**Formation energies computed for crystals that contain lead**

For 10 crystals that contain lead, formation energies were calculated with TPSS using VASP and are tabulated below. Mean atomic masses follow from the formulas, not from the calculations.

```
crystal                    formation energy (eV/atom)  mean atomic mass (u)
BaPbAsI (Pmm2)                                 −0.713                136.59
SiPbAs2 (I-42d)                                 0.020                 96.28
Pb2SeS (P3m1)                                  −0.473                131.36
CdPbSe2 (R-3m)                                 −0.556                119.39
NbPbO3 (cubic perovskite)                      −2.046                 69.62
KPbF3 (cubic perovskite)                       −2.425                 60.66
TiSn2Pb3O9 (Pm)                                −1.810                 70.06
CaTi2PbO6 (I-42m)                              −2.779                 43.90
PbS2 (I4/mcm)                                  −0.348                 90.44
PbTiO3 (P4mm)                                  −2.383                 60.61
```

A higher mean atomic mass tends to go with a higher formation energy, with some exceptions. BaPbAsI is an exception: its mean atomic mass is higher than that of SiPbAs2 (136.59 u against 96.28 u), yet its formation energy is lower (−0.713 eV/atom against 0.020 eV/atom). The calculations leave open whether every crystal here can be made. Some exist only on paper.